Using PBE in VASP 6.6.1, we calculated the ionisation energy and surface energy of 12 films with (001) faces, which the table below summarizes.

| crystal | crystal structure | film | ionisation energy (eV) | surface energy (J/m²) |
|---|---|---|---|---|
| MgF2(001) | rutile | 4.6 Å | 7.571 | 1.043 |
| YTaO4(001) | P2_1 | 5.4 Å | 3.575 | 1.661 |
| ZrO2(001) | I4_1/amd | 13.5 Å | 5.918 | 1.087 |
| CaO(001) | rock salt | 4.8 Å | 3.911 | 0.623 |
| AlN(001) | rock salt | 6.1 Å | 4.893 | 1.329 |
| ZrHfO4(001) | P2_1/c | 8.1 Å | 6.313 | 1.357 |
| TiCu4S4(001) | I-42m | 21.4 Å | 5.565 | 0.246 |
| PtSb2(001) | Pa-3 | 13.1 Å | 4.584 | 0.705 |
| LaAsO3(001) | P2_1/m | 6.1 Å | 5.056 | 0.376 |
| ZrTiO4(001) | P2/c | 10.3 Å | 6.179 | 0.949 |
| KI(001) | rock salt | 18.0 Å | 5.726 | 0.082 |
| BaI2(001) | Pnma | 16.3 Å | 5.949 | 0.100 |

Ordering the crystals by ionisation energy does not produce a recognizable trend in the surface energy. The ionisation energy of ZrO2(001) (5.918 eV) is close to that of BaI2(001) (5.949 eV), whereas their surface energy differs clearly, 1.087 J/m² compared with 0.100 J/m². MgF2(001) has the highest ionisation energy in the table, and YTaO4(001) has the lowest ionisation energy.